Here are 9 films with (100) faces. The columns show surface energy, net spin moment per atom and density of states near the Fermi level. These are calculated values. The method is PBE, and the program is FLEUR MaX-R8.1.

| crystal | crystal structure | film | surface energy (J/m²) | net moment per atom (μB) | DOS within 0.2 eV of the Fermi level (states/eV per atom) |
|---|---|---|---|---|---|
| FeNi(100) | P4/nmm | 7.5 Å | 2.4 | 1.7 | 1.103 |
| FeNi3(100) | I4/mmm | 7.1 Å | 2.3 | 1.2 | 1.159 |
| Ni3Pd2(100) | C2/m | 11.2 Å | 1.8 | 0.6 | 1.626 |
| NiPt(100) | C2/m | 17.4 Å | 1.7 | 0.6 | 1.548 |
| FeRh2Sb(100) | I4/mmm | 8.1 Å | 1.5 | 0.9 | 0.814 |
| CoNi3Pt2(100) | C2/m | 6.4 Å | 1.4 | 0.8 | 1.446 |
| TiAu3(100) | I4/mmm | 6.4 Å | 1.2 | 0.0 | 0.809 |
| MoO2(100) | P4_2/mnm | 11.7 Å | 1.2 | 0.6 | 0.383 |
| VO2(100) | P4_2/mnm | 11.5 Å | 0.4 | 0.3 | 0.456 |

The net spin moment per atom and the surface energy tend to rise together. A larger net spin moment per atom usually comes with a higher surface energy. Some crystals may not follow. FeRh2Sb(100) and Ni3Pd2(100) break this trend. FeRh2Sb(100) has the larger net spin moment per atom of the two, 0.9 μB against 0.6 μB. Yet its surface energy is lower: 1.5 J/m² against 1.8 J/m². A further exception follows. For CoNi3Pt2(100), the net spin moment per atom is 0.8 μB. For NiPt(100), it is 0.6 μB. So CoNi3Pt2(100) has the larger net spin moment per atom. But the surface energy of CoNi3Pt2(100) is lower, at 1.4 J/m² against 1.7 J/m² for NiPt(100). The top value of the net spin moment per atom belongs to FeNi(100): 1.7 μB. The bottom value belongs to TiAu3(100): 0.0 μB.